Films with (110) faces that contain germanium: work function and mean nearest-neighbour distance

The table lists the work function and mean nearest-neighbour distance of 17 films with (110) faces that contain germanium, calculated with PBE in the unnamed code.

| crystal | crystal structure | film | work function (eV) | mean nearest-neighbour distance (Å) |
|---|---|---|---|---|
| TiVSi2Ge2(110) | F222 | 6.3 Å | 4.6 | 2.4526 |
| Si2GeSn(110) | P4/mmm | 8.2 Å | 4.4 | 2.6165 |
| WSiGe(110) | I4mm | 11.6 Å | 4.3 | 2.5682 |
| MoSiGe(110) | I4mm | 11.6 Å | 4.2 | 2.5805 |
| VSiGe(110) | F222 | 8.2 Å | 4.3 | 2.4843 |
| Ti2SiGe(110) | P2/m | 6.8 Å | 4.3 | 2.5903 |
| Ti3Ni2PtGe6(110) | – | 10 Å, Pt at the surface | 4.5 | 2.4809 |
| TiNiGe2(110) | – | 10 Å, Ni at the surface | 4.5 | 2.4460 |
| Ti3Ni2IrGe6(110) | – | 10 Å, Ir at the surface | 4.5 | 2.4749 |
| HfTiSi2Ge2(110) | F222 | 10.9 Å | 4.0 | 2.6037 |
| Al3Ru5Ge2(110) | – | 11 Å, Ge at the surface | 4.7 | 2.5941 |
| W3Si3Ge2Sn(110) | – | 14 Å, Sn at the surface | 4.4 | 2.6088 |
| PtW3Si3Ge2(110) | – | 14 Å, Pt at the surface | 5.0 | 2.6149 |
| Pd4Pt2Si2Ge(110) | Amm2 | 5.2 Å | 4.7 | 2.3862 |
| ZrTiSi2Ge2(110) | F222 | 4.4 Å | 4.3 | 2.5661 |
| TiW3Si3Ge2(110) | – | 14 Å, Ti at the surface | 4.5 | 2.5978 |
| Ti3CoNi2Ge6(110) | – | 10 Å, Co at the surface | 4.4 | 2.4360 |

The largest mean nearest-neighbour distance belongs to Si2GeSn(110) (2.6165 Å), the smallest to Pd4Pt2Si2Ge(110) (2.3862 Å). The work function does not follow the mean nearest-neighbour distance in any clear way here.